We report the distance to the site's neighbours and change in volume per atom of 10 point defects in crystals that contain copper, calculated at the r2SCAN level with the unnamed plane-wave code.

| crystal | crystal structure | defect | mean distance to neighbours (Å) | change in volume (%) |
|---|---|---|---|---|
| La2CuO4 | I4/mmm | P-doped, cell of 35 atoms | 2.2317 | 3.698 |
| BaCuN | C2/c | P-doped, cell of 36 atoms | 2.1309 | 3.409 |
| Cu3AsS4 | Pmn2_1 | Sb-doped, cell of 32 atoms | 2.5170 | 2.602 |
| ZnCu2SiTe4 | I-42m | Hg-doped, cell of 32 atoms | 2.8168 | 1.370 |
| SrCu2O3 | Cmmm | 5.56% F | 2.0888 | 0.613 |
| AlCu3Pt4 | I4/mmm | Au-doped, cell of 32 atoms | 2.7180 | 0.517 |
| Cu3AsSe4 | I-42m | Cl-doped, cell of 32 atoms | 2.5516 | 0.175 |
| CuSbS2 | Pnma | Ge-doped, cell of 32 atoms | 2.5121 | 0.122 |
| Cu2HgGeS4 | I-42m | Al-doped, +1.5% biaxial strain in the (001) plane, cell of 32 atoms | 2.3017 | -0.432 |
| Cu2ZnSnSe4 | I-42m | 25% Ge | 2.4693 | -0.653 |

Of the crystals considered, P-doped La2CuO4 has the largest change in volume per atom, at 3.698 %, whereas Cu2ZnSnSe4 with 25% Ge has the smallest, at -0.653 %. The distance to the site's neighbours and the change in volume per atom do not appear to be related in any systematic way here. Despite an almost identical distance to the site's neighbours, at 2.5170 Å for Sb-doped Cu3AsS4 and 2.5121 Å for Ge-doped CuSbS2, the two crystals differ markedly in change in volume per atom: 2.602 % against 0.122 %.